The table lists 11 crystals of space group R3c with their birefringence and elastic constant C33. All values were calculated with PBEsol in VASP 6.6.1.

| crystal | birefringence, extraordinary less ordinary index | C33 (GPa) |
|---|---|---|
| ScInO3 | -0.0690 | 229.0 |
| ScGaO3 | -0.0511 | 251.3 |
| AlBiO3 | -0.0587 | 232.8 |
| MgTiO3 | -0.1088 | 266.6 |
| ZnSiO3 | -0.0242 | 382.3 |
| AlInO3 | -0.0637 | 250.9 |
| HfCdO3 | -0.0607 | 224.2 |
| MgSiO3 | 0.0082 | 382.7 |
| HfZnO3 | -0.0269 | 258.9 |
| Na3AsS3 | -0.0960 | 25.1 |
| CdTiO3 | -0.1630 | 176.1 |

A higher birefringence tends to go with a higher elastic constant C33. The rule does not hold for every pair. Against the trend, the elastic constant C33 of AlBiO3 is lower than that of MgTiO3, at 232.8 GPa against 266.6 GPa. This holds although the birefringence of AlBiO3 is higher, at -0.0587 against -0.1088.